## Crystals of two elements: degree of spin polarisation near the Fermi level and formation energy

For 17 crystals of two elements, the table gives degree of spin polarisation near the Fermi level and formation energy as calculated with revTPSS in VASP.

```
crystal	structure	degree of spin polarisation (%)	formation energy (eV/atom)
FeB	I4_1/amd	63	-0.4332
TiCo	CsCl type	65	-0.4135
MnPt3	Cu3Au type	23	-0.3736
Fe3As	Pm-3n	43	-0.1050
FeCo	CsCl type	54	-0.0935
Fe3As	Cu3Au type	24	-0.0684
FePt	CsCl type	79	-0.0483
MnAu3	Cu3Au type	38	-0.0305
FePd	WC type	70	0.0353
Mn2Sn	P6_3/mmc	3	0.0445
FePd	CsCl type	82	0.0716
CoPt	CsCl type	86	0.0992
CoPd	WC type	72	0.1032
MnCu3	Cu3Au type	58	0.1172
MnAg3	Cu3Au type	43	0.1750
CoMo	CsCl type	2	0.2373
RuMo	CsCl type	23	0.3547
```

Of all entries, CoPt has the highest degree of spin polarisation near the Fermi level (86 %) and CoMo the lowest (2 %). Here the formation energy says little about the degree of spin polarisation near the Fermi level.